**Calculated values of mean nearest-neighbour distance, density and density of states near the Fermi level for crystals of space group P2/m**

Calculations with PBEsol in VASP were carried out for 12 crystals of space group P2/m. The resulting mean nearest-neighbour distance, density and density of states near the Fermi level are summarized in the table.

| crystal | mean nearest-neighbour distance (Å) | density (g/cm³) | DOS within 0.2 eV of the Fermi level (states/eV per atom) |
|---|---|---|---|
| FeNi3 | 2.429 | 9.1 | 1.11 |
| Ta5W | 2.798 | 17.4 | 1.06 |
| FeCo5 | 2.442 | 9.2 | 1.04 |
| MnNiPdPt | 2.636 | 12.8 | 0.77 |
| MnPdTe2Se2 | 2.514 | 7.3 | 0.56 |
| CoCuAu2Sn4 | 2.615 | 10.5 | 0.51 |
| HfTiNbWN4 | 2.155 | 11.3 | 0.43 |
| CoAuSb4 | 2.533 | 9.1 | 0.42 |
| Al5Co | 2.593 | 3.7 | 0.38 |
| CrCoB8 | 1.778 | 4.6 | 0.35 |
| Cu5Pt | 2.511 | 11.7 | 0.31 |
| Y4Sb2AsP | 2.898 | 5.7 | 0.17 |

- When the crystals are compared by mean nearest-neighbour distance, no consistent pattern in the density emerges.
- Despite almost equal mean nearest-neighbour distances, 2.636 Å for MnNiPdPt and 2.593 Å for Al5Co, the two differ markedly in density: 12.8 g/cm³ against 3.7 g/cm³.
- The mean nearest-neighbour distance is largest for Y4Sb2AsP (2.898 Å) and smallest for CrCoB8 (1.778 Å).